This table summarizes band gap, layer spacing and energy above the bulk of 13 sheets that contain bromine, as computed at the PBE+D3(BJ) level with VASP.

```
crystal           form  band gap (eV)  layer spacing (Å)  energy above the bulk (J/m²)
NaBiAsBr      3 layers          0.000              7.596                          1.47
MoAsBr        4 layers          0.000              6.514                          0.96
ZrAsBr        3 layers          0.361              6.242                          0.46
ZrTiBr2       2 layers          0.000              9.322                          0.38
NbAlAs2Br2    2 layers          0.173              6.256                          0.38
ZrBr          2 layers          0.000              9.346                          0.35
Hg2PBr        2 layers          0.000              7.353                          0.33
Hf2BrN2Cl     3 layers          1.622              9.465                          0.31
TiBrN         2 layers          0.597              8.290                          0.30
ZrHf2TiBr4N4  2 layers          1.109              8.577                          0.27
AgSbBr4       3 layers          1.385              6.259                          0.22
MgZnBr4       2 layers          3.461              6.301                          0.22
BiSbBr6       3 layers          2.438              6.393                          0.19
```

The 4 crystals that contain arsenic have a mean band gap of 0.134 eV, the others 1.179 eV. In general, band gap falls as energy above the bulk rises in this set. Compared with Hg2PBr, ZrAsBr has a higher energy above the bulk (0.46 J/m² versus 0.33 J/m²) and yet a larger band gap (0.361 eV versus 0.000 eV).